The electron affinity, band gap, ionisation energy and surface energy of films with (010) faces

The table below lists the electron affinity, band gap, ionisation energy and surface energy of 14 films with (010) faces, all calculated with PBEsol in GPAW.

| crystal | crystal structure | film | electron affinity (eV) | band gap (eV) | ionisation energy (eV) | surface energy (J/m²) |
|---|---|---|---|---|---|---|
| Pb5SeS4(010) | Immm | 5.9 Å | 3.0 | 1.3 | 4.350 | 0.2 |
| GeSnTe2(010) | Cm | 6.4 Å | 4.3 | 0.3 | 4.527 | 0.4 |
| Pb2TeS(010) | C2/m | 4.4 Å | 3.2 | 1.5 | 4.722 | 0.3 |
| Sc2GeTe2Se2(010) | Imm2 | 8.6 Å | 4.2 | 0.5 | 4.775 | 0.4 |
| AlGa4As5(010) | Cm | 8.1 Å | 4.1 | 1.0 | 5.077 | 0.7 |
| Ga4As3P(010) | Cm | 6.0 Å | 4.9 | 0.2 | 5.124 | 0.8 |
| Al4GaAs5(010) | Cm | 6.0 Å | 5.1 | 0.2 | 5.312 | 0.8 |
| AlGaS3(010) | C2/m | 7.2 Å | 4.3 | 1.1 | 5.343 | 0.2 |
| Al2AsP(010) | Pmc2_1 | 20.4 Å | 4.1 | 1.3 | 5.380 | 0.8 |
| RuP2(010) | Pnnm | 11.7 Å | 5.0 | 0.4 | 5.449 | 1.9 |
| PtI2(010) | P2_1/c | 12.8 Å | 5.1 | 0.4 | 5.505 | 0.4 |
| Al2InP3(010) | Imm2 | 17.8 Å | 4.6 | 0.9 | 5.510 | 1.0 |
| ZrHfO4(010) | Pmmn | 7.1 Å | 2.4 | 3.5 | 5.840 | 1.2 |
| Ge2N2O(010) | Cc | 10.8 Å | 4.7 | 1.9 | 6.665 | 1.5 |

As a rule, though not without exceptions, the crystals whose electron affinity is larger are those whose band gap is smaller. The comparison of Ge2N2O(010) with AlGa4As5(010) runs against this pattern. Although Ge2N2O(010) has a larger electron affinity (4.7 eV versus 4.1 eV), its band gap of 1.9 eV is larger than that of AlGa4As5(010) (1.0 eV).